Crystals that contain scandium: density, mean nearest-neighbour distance and band gap

For 9 crystals that contain scandium, the density, mean nearest-neighbour distance and band gap were calculated with PBE using SIESTA, and the results are collected in the table below.

\begin{tabular}{lrrrr}
\hline
crystal & structure & density (g/cm³) & mean nearest-neighbour distance (Å) & band gap (eV) \\
\hline
ScAuTeS & R3m & 6.0 & 2.54 & 0.000 \\
LuMgScO4 & I4mm & 6.3 & 1.95 & 2.605 \\
YScN2 & R-3m & 5.1 & 2.34 & 0.000 \\
Sc2Si2O7 & C2/m & 3.3 & 1.73 & 4.313 \\
LaYSc2O6 & P4/mmm & 5.2 & 2.18 & 2.591 \\
YScCoNi & Pmc2\_1 & 5.7 & 2.58 & 0.000 \\
SrScCu10 & P6/mmm & 7.0 & 2.56 & 0.000 \\
Mg2ScTaO6 & Pmm2 & 4.4 & 1.94 & 2.562 \\
ScGaP2O8 & P-4 & 2.5 & 1.62 & 4.837 \\
\hline
\end{tabular}

The highest density here is that of SrScCu10, 7.0 g/cm³, and the lowest is found for ScGaP2O8, 2.5 g/cm³. On the whole, the mean nearest-neighbour distance is larger where the density is higher. LuMgScO4 and YScN2 go against this tendency. The density is higher for LuMgScO4 (6.3 g/cm³) than for YScN2 (5.1 g/cm³), whereas the mean nearest-neighbour distance of LuMgScO4, 1.95 Å, is smaller than that of YScN2, 2.34 Å. The 5 crystals that contain oxygen have a mean density of 4.3 g/cm³, compared with 6.0 g/cm³ for the others.